# Elastic constant C12, Poisson's ratio and Debye temperature of crystals that contain cadmium

The table below gives the elastic constant C12, Poisson's ratio and Debye temperature for 8 crystals that contain cadmium. All numbers come from PBEsol calculations run in GPAW.

<table>
<tr><th>crystal</th><th>C12 (GPa)</th><th>Poisson's ratio</th><th>elastic Debye temperature (K)</th></tr>
<tr><td>MnCd2 (P4/mmm)</td><td>13.8</td><td>0.2917</td><td>239</td></tr>
<tr><td>KCdBi (P4/nmm)</td><td>13.9</td><td>0.2893</td><td>138</td></tr>
<tr><td>Cd3PbTe4 (Pm-3m)</td><td>28.2</td><td>0.3014</td><td>194</td></tr>
<tr><td>Zn2CdTe2Se (P3m1)</td><td>34.1</td><td>0.3215</td><td>206</td></tr>
<tr><td>In2CdSiAs4 (I-42m)</td><td>47.6</td><td>0.2949</td><td>263</td></tr>
<tr><td>CdPbSe2 (P4/mmm)</td><td>59.0</td><td>0.3029</td><td>211</td></tr>
<tr><td>Cd6Mo (Fm-3m)</td><td>70.4</td><td>0.2993</td><td>259</td></tr>
<tr><td>CdF2 (fluorite)</td><td>72.8</td><td>0.3722</td><td>313</td></tr>
</table>

The columns for elastic constant C12 and Debye temperature show a trend. The Debye temperature mostly increases as the elastic constant C12 increases. Comparing Cd3PbTe4 and MnCd2 shows an exception. The elastic constant C12 is higher for Cd3PbTe4 (28.2 GPa) than for MnCd2 (13.8 GPa). The Debye temperature, however, is lower for Cd3PbTe4 (194 K) than for MnCd2 (239 K).